# Maximum gap near the Fermi level, distance to the site's neighbours and change in volume per atom for tin-doped crystals

Here we look at 16 tin-doped crystals. Their maximum gap near the Fermi level, distance to the site's neighbours and change in volume per atom were calculated with r2SCAN, using VASP 6.6.1, and are collected in the table.

| crystal | crystal structure | defect | max. gap near the Fermi level (eV) | mean distance to neighbours (Å) | change in volume (%) |
|---|---|---|---|---|---|
| BN | zinc blende | Sn-doped, cell of 54 atoms | 4.681 | 1.89 | 5.382 |
| Si3GeO8 | C2 | Sn-doped, cell of 24 atoms | 4.664 | 1.92 | 4.541 |
| Sc2AlGaO6 | R3 | Sn-doped, cell of 40 atoms | 3.442 | 2.19 | 2.247 |
| La2Ti2O7 | Fd-3m | Sn-doped, cell of 44 atoms | 3.425 | 2.08 | 1.101 |
| Al2AsP | Cm | Sn-doped, cell of 36 atoms | 1.761 | 2.57 | 0.978 |
| Al3As2P | I-4m2 | Sn-doped, cell of 30 atoms | 1.744 | 2.60 | 1.071 |
| Al3InP4 | P-4m2 | Sn-doped, cell of 32 atoms | 1.744 | 2.57 | 0.175 |
| AlInAsP | Pmm2 | Sn-doped, cell of 32 atoms | 1.195 | 2.65 | 2.128 |
| Al3InAs4 | P-43m | Sn-doped, cell of 32 atoms | 1.176 | 2.65 | 1.827 |
| CaMg2Bi2 | P-3m1 | Sn-doped, cell of 30 atoms | 0.995 | 3.02 | -0.431 |
| LiZnSb | half-Heusler | Sn-doped, cell of 24 atoms | 0.937 | 2.71 | -0.283 |
| AlGa4As5 | Imm2 | Sn-doped, cell of 30 atoms | 0.931 | 2.64 | 2.840 |
| Al8Sb3As2P3 | P3m1 | Sn-doped, cell of 48 atoms | 0.602 | 2.61 | 0.968 |
| Al2GaIn2Sb5 | Imm2 | Sn-doped, cell of 30 atoms | 0.473 | 2.87 | 1.092 |
| CrCuS2 | R3m | Sn-doped, cell of 28 atoms | 0.405 | 2.67 | 3.157 |
| Bi2TeO2 | I4/mmm | Sn-doped, cell of 25 atoms | 0.258 | 2.30 | 0.823 |

The maximum gap near the Fermi level ranges from 0.258 eV for Sn-doped Bi2TeO2 up to 4.681 eV for Sn-doped BN. If we order the crystals by maximum gap near the Fermi level, the distance to the site's neighbours mostly falls along the list.

Check Sn-doped AlInAsP and Sn-doped Bi2TeO2 for yourself. Sn-doped AlInAsP has the larger maximum gap near the Fermi level (1.195 eV, against 0.258 eV for Sn-doped Bi2TeO2), yet its distance to the site's neighbours (2.65 Å) is larger than that of Sn-doped Bi2TeO2 (2.30 Å). Splitting the table helps: the 4 crystals that contain oxygen average 2.947 eV in maximum gap near the Fermi level, while the others average 1.387 eV.